Calculated formation energy and volume per atom for crystals that contain cadmium

This table holds the formation energy and volume per atom of 15 crystals that contain cadmium. The numbers come from SevenNet-0 calculations run in SevenNet.

| crystal | formation energy (eV/atom) | volume per atom (Å³) |
|---|---|---|
| Mg6CdO7 (I4/mmm) | −2.4315 | 10.4 |
| ZnCdSiO4 (Imma) | −1.6823 | 11.4 |
| Mg3Zn2CdO6 (Pm) | −1.9652 | 13.1 |
| CaCdF4 (R-3m) | −3.0298 | 13.9 |
| Mg4Cd3O7 (Imm2) | −1.9428 | 14.2 |
| CdZnS2 (R-3m) | −0.4966 | 18.7 |
| MgZnCd2S4 (Pmmm) | −0.7000 | 19.2 |
| Zn2CdHgS4 (P3m1) | −0.5640 | 23.3 |
| Zn2Cd2SeS3 (P3m1) | −0.6765 | 23.9 |
| CdPbS2 (P4/mmm) | −0.4673 | 24.1 |
| LuCdSn (half-Heusler) | −0.2826 | 26.9 |
| MgCd4HgSe3S3 (Cm) | −0.6599 | 27.7 |
| CdPbTeSe (R3m) | −0.4561 | 29.1 |
| MgCd4HgSe6 (Cm) | −0.6575 | 29.6 |
| Cd2TeSe (Pmc2_1) | −0.5516 | 33.1 |

As a rule, a larger volume per atom comes with a higher formation energy. There may be exceptions. Not all crystals follow it. MgCd4HgSe3S3 has a larger volume per atom than CdZnS2, 27.7 Å³ versus 18.7 Å³. Its formation energy, however, is lower: −0.6599 eV/atom versus −0.4966 eV/atom. Likewise, MgCd4HgSe6 does not follow the trend when set against CdPbS2. Its volume per atom is larger (29.6 Å³ versus 24.1 Å³). But its formation energy is lower (−0.6575 eV/atom versus −0.4673 eV/atom).